**Table of calculated Fermi velocity and density of states near the Fermi level for crystals of the Cu3Au type**

Listed below are 15 crystals of the Cu3Au type together with their Fermi velocity and density of states near the Fermi level. Each value is the result of an LAK calculation performed in VASP. Prior to these calculations, all structures were relaxed with r2SCAN.

```
crystal  mean Fermi velocity (×10⁵ m/s)  DOS within 0.2 eV of the Fermi level (states/eV per atom)
Fe3Pt                              3.16                                                        0.9
Ti3Cu                              1.63                                                        1.5
TaCo3                              3.09                                                        0.6
InAg3                             13.12                                                        0.3
V3Pd                               2.71                                                        1.6
CrRh3                              5.17                                                        1.0
YGa3                               7.78                                                        0.4
V3Pt                               2.75                                                        1.5
V3Au                               2.71                                                        1.6
V3Zn                               3.54                                                        0.7
TiAl3                              5.56                                                        0.5
V3Ag                               2.35                                                        1.6
Zr3Cu                              2.56                                                        1.3
V3Cu                               2.32                                                        1.5
Mn3Ge                              3.17                                                        0.8
```

The mean density of states near the Fermi level is 1.4 states/eV per atom for the 6 crystals that contain vanadium and 0.8 states/eV per atom for all other crystals in the table. As a rule, the crystals whose density of states near the Fermi level is higher are those whose Fermi velocity is lower. The tendency is not without exceptions. One departure from the trend concerns CrRh3 and TaCo3. With a density of states near the Fermi level of 1.0 states/eV per atom, CrRh3 lies above TaCo3 at 0.6 states/eV per atom, but its Fermi velocity, 5.17 ×10⁵ m/s, is higher than that of TaCo3, 3.09 ×10⁵ m/s.